## Computed effective electron mass and minimum direct gap for crystals with the rock-salt structure

Calculated values of the effective electron mass and minimum direct gap for 8 crystals with the rock-salt structure are summarized below. The calculations used WC as implemented in Elk. The calculations start from structures that had been relaxed with PBEsol. The mean atomic mass is given for reference and follows from the formula, not from the calculations.

| crystal | mean atomic mass (u) | electron mass (mₑ) | minimum direct gap (eV) |
|---|---|---|---|
| PbTe | 167 | 0.1 | 0.64 |
| AgBr | 94 | 0.2 | 2.54 |
| SrTe | 108 | 0.3 | 2.32 |
| BaSe | 108 | 0.4 | 2.05 |
| CaS | 36 | 0.4 | 3.00 |
| LiCl | 21 | 0.5 | 6.35 |
| RbF | 52 | 0.5 | 5.85 |
| LiF | 13 | 0.9 | 9.12 |

As a rule, though not without exceptions, the crystals with the larger minimum direct gaps show the lower mean atomic masses. RbF runs against this trend. Its minimum direct gap is larger than that of CaS (5.85 eV against 3.00 eV), yet its mean atomic mass is higher (52 u against 36 u). The values of the minimum direct gap span a range between PbTe, at 0.64 eV, and LiF, at 9.12 eV.